For 14 crystals that contain aluminium, the density of states near the Fermi level and net spin moment per atom were calculated with HSE06, using the unnamed plane-wave code. The values are given in the table below. It should be noted that the mean atomic mass is taken from the formula rather than from the calculations.

```
crystal,structure,DOS within 0.2 eV of the Fermi level (states/eV per atom),net moment per atom (μB),mean atomic mass (u)
TiAlAg2,P4/mmm,0.386,0.3,72.6
Al2Ni5Pt,I4/mmm,0.176,0.3,67.8
V2Zn5Al,C222,0.275,0.6,57.0
Al2Ni5Pd,I4/mmm,0.216,0.3,56.7
AlNi7,I4/mmm,0.264,0.6,54.7
MnAlCu2,Heusler,0.281,1.0,52.3
Al2CoNi5,I4/mmm,0.280,0.5,50.8
TiAlCu2,P4/mmm,0.377,0.3,50.5
AlFeCo2,Heusler,0.393,1.3,50.2
MnAlNi2,Heusler,0.190,1.5,49.8
Al2CoNi,Heusler,0.176,0.4,42.9
Al4CoNi3,P4/mmm,0.213,0.2,42.9
Cr2AlN,P6_3/mmc,0.336,1.4,36.2
TiAl5,R32,0.300,0.2,30.5
```

No clear relation between the net spin moment per atom and the density of states near the Fermi level is seen in this table. The mean net spin moment per atom is 0.3 μB among the 3 crystals that contain titanium and 0.7 μB among those that do not.